The table below lists the density, elastic constant C11, volume per atom and elastic constant C12 of 6 crystals that contain nitrogen, calculated at the vdW-DF-cx level with SIESTA.

```
crystal,density (g/cm³),C11 (GPa),volume per atom (Å³),C12 (GPa)
ScN (rock salt),4.3,422.00,11.26,98
Zn2NCl (P3m1),4.5,150.67,16.51,74
InB3N4 (P-43m),5.2,443.02,8.12,180
Ga4AsN3 (P-43m),5.7,176.47,14.30,90
Hf3N4 (Fd-3m),10.7,333.89,13.13,186
HfWN2 (P-6m2),15.0,562.03,10.81,204
```

- There is a general tendency for the volume per atom to be smaller where the elastic constant C11 is higher.
- Compare HfWN2 with InB3N4: elastic constant C11 562.03 GPa against 443.02 GPa, volume per atom 10.81 Å³ against 8.12 Å³. Here the higher elastic constant C11 comes with a larger volume per atom, contrary to the tendency.
- The largest volume per atom belongs to Zn2NCl (16.51 Å³) and the smallest to InB3N4 (8.12 Å³).